Calculated values: band gaps of crystals that contain selenium

For 6 crystals that contain selenium, the band gaps were computed with HSE03 using VASP 6.6.1, and the results are given in the table. For the relaxation of the structures, which was done first, PBE was used. The mean atomic mass is not a calculated result but follows directly from the chemical formula.

\begin{tabular}{lrr}
\hline
crystal & mean atomic mass (u) & band gap (eV) \\
\hline
Zn2TeSe (P-4m2) & 84 & 1.621 \\
BaCu2Se2 (I4/mmm) & 84 & 1.089 \\
Cd2TeSe (P-4m2) & 108 & 1.052 \\
Pb3SeS2 (C2/m) & 127 & 0.795 \\
Pb2SeS (Pmm2) & 131 & 0.779 \\
Hg2TeSe (P-4m2) & 152 & 0.000 \\
\hline
\end{tabular}

Among these crystals, Zn2TeSe shows the largest band gap (1.621 eV), while Hg2TeSe shows the smallest (0.000 eV). Across the table, the band gap is usually smaller where the mean atomic mass is higher. For the series Zn2TeSe 1.621 eV, Cd2TeSe 1.052 eV, Hg2TeSe 0.000 eV, whose members differ only in one element taken from successive periods of the same group, the band gap decreases at every step.